# Formation energy and mean nearest-neighbour distance of crystals of two elements

For 13 crystals of two elements, the formation energy and mean nearest-neighbour distance were calculated with PET-OMat-S in UPET and are given in the table. The formula alone determines the mean atomic mass given in the table.

| crystal | structure | formation energy (eV/atom) | mean nearest-neighbour distance (Å) | mean atomic mass (u) |
|---|---|---|---|---|
| TiN | zinc blende | -1.486 | 1.99 | 31 |
| TiC | rock salt | -0.867 | 2.17 | 30 |
| FeGe | NiAs type | -0.004 | 2.43 | 64 |
| Fe2Ni3 | Immm | -0.059 | 2.49 | 58 |
| NiCu3 | P4/mmm | 0.008 | 2.51 | 62 |
| FeCu3 | Cu3Au type | 0.198 | 2.57 | 62 |
| Sr3P4 | Fdd2 | -0.967 | 2.60 | 55 |
| Cr3Ge | Cu3Au type | 0.111 | 2.60 | 57 |
| Cu3Sn | Fm-3m | 0.056 | 2.66 | 77 |
| TaAl2 | P6_222 | -0.084 | 2.72 | 78 |
| TiTa | P4/mmm | 0.124 | 2.79 | 114 |
| Ta3Cu | Cu3Au type | 0.130 | 2.88 | 152 |
| InSn | C2/m | 0.010 | 2.97 | 117 |

Mean atomic mass and mean nearest-neighbour distance tend to rise together in this table. The tendency fails for FeGe and Sr3P4. Although FeGe has the higher mean atomic mass (64 u against 55 u), its mean nearest-neighbour distance is smaller (2.43 Å against 2.60 Å). Mean nearest-neighbour distance ranges from 1.99 Å for TiN to 2.97 Å for InSn.